# Results for crystals that contain tellurium: density of states near the Fermi level and Fermi velocity

For 8 crystals that contain tellurium, the density of states near the Fermi level and Fermi velocity were calculated with optB86b-vdW, using VASP, and are summarised in the table. All calculations were performed on structures relaxed with PBE+D3(BJ). Unlike the other values, the mean atomic mass was not calculated but taken from the formula.

```json
[
  {"crystal": "Cu2TeS (P4mm)", "mean atomic mass (u)": 71.69, "DOS within 0.2 eV of the Fermi level (states/eV per atom)": 0.593, "mean Fermi velocity (×10⁵ m/s)": 4.5},
  {"crystal": "NbTeS (R3m)", "mean atomic mass (u)": 84.19, "DOS within 0.2 eV of the Fermi level (states/eV per atom)": 0.965, "mean Fermi velocity (×10⁵ m/s)": 2.2},
  {"crystal": "ZrTeSe (P3m1)", "mean atomic mass (u)": 99.27, "DOS within 0.2 eV of the Fermi level (states/eV per atom)": 0.260, "mean Fermi velocity (×10⁵ m/s)": 4.2},
  {"crystal": "VTe2 (CdI2 type)", "mean atomic mass (u)": 102.05, "DOS within 0.2 eV of the Fermi level (states/eV per atom)": 0.718, "mean Fermi velocity (×10⁵ m/s)": 3.2},
  {"crystal": "HfTeS (P3m1)", "mean atomic mass (u)": 112.72, "DOS within 0.2 eV of the Fermi level (states/eV per atom)": 0.224, "mean Fermi velocity (×10⁵ m/s)": 3.9},
  {"crystal": "PtTe (R-3m)", "mean atomic mass (u)": 161.34, "DOS within 0.2 eV of the Fermi level (states/eV per atom)": 0.475, "mean Fermi velocity (×10⁵ m/s)": 8.4},
  {"crystal": "PtTe (rock salt)", "mean atomic mass (u)": 161.34, "DOS within 0.2 eV of the Fermi level (states/eV per atom)": 0.525, "mean Fermi velocity (×10⁵ m/s)": 11.4},
  {"crystal": "PtTe (NiAs type)", "mean atomic mass (u)": 161.34, "DOS within 0.2 eV of the Fermi level (states/eV per atom)": 0.559, "mean Fermi velocity (×10⁵ m/s)": 6.4}
]
```

At the ends of the range of the Fermi velocity stand PtTe (rock salt) (11.4 ×10⁵ m/s) and NbTeS (2.2 ×10⁵ m/s). A higher Fermi velocity mostly goes with a higher mean atomic mass. The tendency does not hold for Cu2TeS compared with VTe2. With Fermi velocity values of 4.5 ×10⁵ m/s and 3.2 ×10⁵ m/s, their mean atomic masses are 71.69 u and 102.05 u, so the mean atomic mass of Cu2TeS is lower. Averaged over the 3 crystals that contain platinum, the Fermi velocity is 8.7 ×10⁵ m/s. For the remaining crystals the average is 3.6 ×10⁵ m/s.